For this report I calculated the degree of spin polarisation near the Fermi level and lattice parameter a of 15 crystals of space group F-43m that contain iron, using PBEsol in GPAW, and the results are gathered in the table below. These results do not show whether all of the crystals can be made in practice, and some of them have only been proposed on paper.

\begin{tabular}{lrr}
\hline
crystal & degree of spin polarisation (\%) & a (Å) \\
\hline
FeCoNi2 & 65.67 & 5.56 \\
MnFeCoGe & 91.01 & 5.65 \\
MnGaFeCo & 90.14 & 5.65 \\
ZnCrFeCo & 37.67 & 5.77 \\
NbFeCoSi & 84.56 & 5.81 \\
Mn2FePt & 30.82 & 5.87 \\
MnFeCoSn & 70.47 & 5.89 \\
LiTiFePt & 59.91 & 5.91 \\
MnInFeCo & 22.47 & 5.92 \\
CrFeCoAg & 24.81 & 5.95 \\
ScHfFe4 & 21.25 & 6.88 \\
YNbFe4 & 17.80 & 6.95 \\
CaScFe4 & 20.70 & 6.99 \\
CaZrFe4 & 15.66 & 7.00 \\
SrCaFeBiO6 & 82.16 & 8.06 \\
\hline
\end{tabular}

Of the crystals in the table, MnFeCoGe has the highest degree of spin polarisation near the Fermi level (91.01 %) and CaZrFe4 has the lowest degree of spin polarisation near the Fermi level (15.66 %). Broadly speaking, the lattice parameter a falls as the degree of spin polarisation near the Fermi level rises, though there are some exceptions. SrCaFeBiO6 goes against this. Its degree of spin polarisation near the Fermi level is higher than that of MnInFeCo (82.16 % against 22.47 %), yet its lattice parameter a is larger (8.06 Å against 5.92 Å).